The 17 films that contain titanium in the following table were each treated with RPBE in SIESTA, and the table shows the calculated work function and density of states near the Fermi level. The crystal structures had been relaxed with PBEsol before these calculations were carried out.

| crystal | crystal structure | film | work function (eV) | DOS within 0.2 eV of the Fermi level (states/eV per atom) |
|---|---|---|---|---|
| TiH2(110) | fluorite | 6.2 Å | 2.49 | 0.612 |
| Ti2Mo3(100) | C2/m | 6.3 Å | 2.61 | 1.248 |
| HfTi2CN2(010) | Imm2 | 8.7 Å | 2.64 | 0.282 |
| Ti2CO(11-20) | R-3m | 7.5 Å | 2.70 | 0.462 |
| TiZn3(111) | Cu3Au type | 17.8 Å | 3.01 | 0.758 |
| TiAg(100) | P4/nmm | 8.6 Å | 3.10 | 0.830 |
| TiNbGe2(010) | Cmmm | 9.4 Å | 3.36 | 0.667 |
| TiMoC2(11-20) | P-6m2 | 7.1 Å | 3.55 | 0.541 |
| TiSiGe(010) | Fdd2 | 8.6 Å | 3.56 | 0.890 |
| TiSi(001) | Pnma | 9.9 Å | 3.69 | 0.836 |
| Ti3Sn(0001) | P6_3/mmc | 7.0 Å | 3.71 | 1.946 |
| TiNbRu2(110) | P4/mmm | 4.3 Å | 3.88 | 0.828 |
| TiAl2(010) | Cmmm | 6.0 Å | 3.90 | 0.415 |
| Ti2Si3Ge(100) | C2 | 8.4 Å | 3.90 | 0.466 |
| TiTa(010) | Cmmm | 13.7 Å | 3.96 | 1.713 |
| TiNbO4(010) | Cmmm | 13.5 Å | 4.11 | 0.568 |
| TiVO4(010) | Cmmm | 9.8 Å | 5.09 | 0.332 |

TiVO4(010) has the largest work function in the table, at 5.09 eV, whereas the smallest work function belongs to TiH2(110), at 2.49 eV. Knowing the density of states near the Fermi level of a crystal in this table tells us little about its work function.